Results for films that contain oxygen: band gap, electron affinity, surface energy and mean nearest-neighbour distance

We calculated band gap, electron affinity, surface energy and mean nearest-neighbour distance for 8 films that contain oxygen with PBEsol in VASP, and the results are collected in the table below.

```
crystal          crystal structure    film  band gap (eV)  electron affinity (eV)  surface energy (J/m²)  mean nearest-neighbour distance (Å)
Cs2O(11-20)                   R-3m   8.3 Å          0.830                     1.3                    0.2                                 2.63
Mg2ZnO3(001)                I4/mmm  12.7 Å          2.179                     2.4                    1.0                                 2.10
MgO(110)                 rock salt  11.9 Å          2.135                     2.5                    2.4                                 2.05
NaNbO3(10-11)                  R-3   4.4 Å          3.882                     2.6                    0.6                                 1.93
MgAlInO4(11-20)                R3m   8.2 Å          1.896                     3.9                    1.3                                 1.91
HfGeO4(010)                   Cmmm   6.6 Å          2.083                     5.5                    1.0                                 1.90
TiO2(001)                   rutile   7.4 Å          1.540                     4.2                    1.8                                 1.87
SiO2(100)                 I4_1/amd   7.0 Å          4.346                     2.8                    1.3                                 1.70
```

HfGeO4(010) comes out on top for electron affinity with 5.5 eV, while Cs2O(11-20) sits at the bottom with 1.3 eV. In most cases a larger electron affinity goes along with a smaller mean nearest-neighbour distance. The trend breaks for HfGeO4(010) and SiO2(100). With 5.5 eV against 2.8 eV, the electron affinity of HfGeO4(010) is larger, while its mean nearest-neighbour distance of 1.90 Å is larger than the 1.70 Å of SiO2(100).